**Calculated values of shear modulus and density, crystals of three elements**

For 16 crystals of three elements, the shear modulus and density were calculated with PBEsol in VASP. The results are given below.

| crystal | shear modulus (GPa) | density (g/cm³) |
|---|---|---|
| VRuN (P4/nmm) | 182.3 | 8.951 |
| Hf3VN4 (P4/mmm) | 160.4 | 12.349 |
| Ga2RhRu (Heusler) | 105.8 | 10.678 |
| TiSnO4 (Cmmm) | 99.4 | 5.651 |
| Hf2AlSi2 (Immm) | 87.3 | 8.906 |
| LuPtSi (Pnma) | 71.2 | 12.658 |
| ZnSnN2 (P3m1) | 60.1 | 6.510 |
| ZrGeO4 (I-4m2) | 54.6 | 5.062 |
| NaInO (P4/mmm) | 37.9 | 5.125 |
| Cd6SeS5 (P-3m1) | 36.3 | 6.257 |
| LiMgAs (Pnma) | 35.8 | 3.005 |
| Ga3Sb2As (Imm2) | 33.5 | 5.509 |
| Mg8SiSn3 (Pm-3m) | 29.2 | 3.287 |
| Mg3BiAs (C2/m) | 18.5 | 4.859 |
| MgHgS2 (P3m1) | 16.1 | 4.998 |
| Cs3NaI4 (Pm-3m) | 4.7 | 3.720 |

Ranked by shear modulus, the crystals largely follow the same ranking in density, but the match is not exact. Compare LiMgAs and MgHgS2: the shear modulus is 35.8 GPa for LiMgAs and 16.1 GPa for MgHgS2, so LiMgAs has the higher shear modulus. Its density is nevertheless lower, at 3.005 g/cm³ against 4.998 g/cm³.

LuPtSi shows the highest density in the table (12.658 g/cm³). The lowest density belongs to LiMgAs (3.005 g/cm³). The 4 crystals that contain magnesium have a mean density of 4.037 g/cm³, against 7.615 g/cm³ for the others.